We calculated the Poisson's ratio and bulk modulus of 11 crystals that contain sulfur with PET-MAD-S 1.6+D3(BJ), using UPET, and collect the values below.

```
crystal           Poisson's ratio  bulk modulus (GPa)
WMoSe2S2 (P-6m2)            0.205                  60
HfPtS4 (P2/m)               0.243                  40
W3MoSe2S6 (Imm2)            0.258                  53
ZrSn3Se3S5 (P1)             0.264                  36
Sn3Se4S2 (R3)               0.274                  38
Zn2TeS (P3m1)               0.301                  61
Si2SeS3 (Cm)                0.303                  16
ZnS (R3m)                   0.313                  78
ZnCdGeS4 (Imma)             0.355                  81
ZnHg3SeS3 (Pm)              0.375                  59
Hg4Se3S (Pm)                0.385                  51
```

Sorting the crystals by Poisson's ratio gives no recognizable pattern in the bulk modulus. Averaged over the 4 crystals that contain zinc, the bulk modulus is 70 GPa. The remaining crystals average 42 GPa.

The bulk modulus is highest for ZnCdGeS4 at 81 GPa and lowest for Si2SeS3 at 16 GPa. With Poisson's ratios of 0.301 and 0.303, Zn2TeS and Si2SeS3 are close in Poisson's ratio. Their bulk moduli differ clearly, at 61 GPa and 16 GPa.